We calculate elastic constant C44, elastic constant C11 and Debye temperature for 14 crystals with the half-Heusler structure with r2SCAN, using the unnamed plane-wave code, and list them below. The formula alone fixes the mean atomic mass, so no calculation enters that column.

```
crystal	C44 (GPa)	C11 (GPa)	mean atomic mass (u)	elastic Debye temperature (K)
LuAuSn	55.5	148	163.55	238.0
YPdBi	43.4	139	134.77	245.1
HfPtSi	88.3	247	133.89	310.8
MnPtSb	44.4	152	123.93	229.1
ZnGaAu	16.1	104	110.69	133.1
ZrPtSi	79.8	241	104.80	344.0
AlGaAu	42.9	134	97.89	236.9
CoPtSi	64.2	386	94.03	377.9
VFeSb	51.3	314	76.18	389.2
ZrNiGe	87.3	269	74.18	447.4
TiPdSi	88.4	210	60.79	423.1
VRuSi	37.9	233	60.03	306.8
NbNiSi	83.3	286	59.89	465.5
LiZnAs	51.7	115	49.08	400.5
```

At the top in Debye temperature stands NbNiSi with 465.5 K, at the bottom ZnGaAu with 133.1 K. A higher Debye temperature mostly goes with a higher elastic constant C44. Compare LiZnAs with HfPtSi: the Debye temperature of LiZnAs is higher at 400.5 K (against 310.8 K), but its elastic constant C44 of 51.7 GPa is lower than the 88.3 GPa of HfPtSi. VRuSi and MnPtSb likewise go against the tendency. The Debye temperature of VRuSi is higher (306.8 K against 229.1 K), while its elastic constant C44 is lower (37.9 GPa against 44.4 GPa for MnPtSb).